## Sheets that contain sulfur: band gap, layer spacing and mean nearest-neighbour distance

The table lists the band gap, layer spacing and mean nearest-neighbour distance of 15 sheets that contain sulfur, all calculated with vdW-DF-C09 in SIESTA 5.4.2.

```
crystal,form,band gap (eV),layer spacing (Å),mean nearest-neighbour distance (Å)
ZrHf2Se3S3,2 layers,0.537,5.93,2.58
LuVS6,2 layers,0.000,8.95,2.30
TaS2,4 layers,0.000,5.87,2.47
InS,3 layers,1.191,8.05,2.55
GaS,2 layers,2.150,7.70,2.36
ZrSeS,2 layers,0.455,5.90,2.60
Al2Ge2S5,2 layers,0.000,15.05,2.52
NbTeS,3 layers,0.000,6.38,2.59
GeS,3 layers,1.121,5.22,2.47
YBi2SbS6,2 layers,0.776,9.01,2.70
HfTeS,3 layers,0.000,6.26,2.65
MoSeS,"turned 180°, S over Se",1.040,6.86,2.46
ZrHf2S6,2 layers,0.929,5.71,2.54
NbMoS4,2 layers,0.000,5.96,2.42
SnSeS,2 layers,0.697,5.85,2.65
```

Here the layer spacing gives no clear guide to the mean nearest-neighbour distance. The mean nearest-neighbour distance is largest for YBi2SbS6 and smallest for LuVS6: 2.70 Å against 2.30 Å.